Calculated volume per atom, bulk modulus and Debye temperature of crystals that contain hafnium

Calculations with MACE-MPA-0 in MACE 0.3.16 gave the volume per atom, bulk modulus and Debye temperature shown here. The set covers 7 crystals that contain hafnium.

| crystal | volume per atom (Å³) | bulk modulus (GPa) | elastic Debye temperature (K) |
|---|---|---|---|
| HfTiMo2CN3 (P3m1) | 10.7 | 303 | 519 |
| ZrHfTi2N4 (Pmmm) | 10.9 | 261 | 606 |
| Sr2HfRuO6 (P4/mmm) | 13.5 | 163 | 474 |
| HfNiSi (half-Heusler) | 16.0 | 163 | 380 |
| HfSnPb2O6 (P4/mmm) | 14.1 | 158 | 397 |
| Hf2Al3Ir (R-3m) | 16.9 | 149 | 362 |
| Hf4O (Pm-3m) | 18.0 | 142 | 256 |

Of all entries, HfTiMo2CN3 shows the highest bulk modulus, 303 GPa. At the other end is Hf4O, with 142 GPa. A higher bulk modulus usually goes with a smaller volume per atom in this table. HfNiSi goes against this. Its bulk modulus is higher than that of HfSnPb2O6 (163 GPa against 158 GPa). Yet its volume per atom is larger (16.0 Å³ against 14.1 Å³). Split the table by whether the crystals contain oxygen. The 3 that do have a mean bulk modulus of 154 GPa. The others have 219 GPa.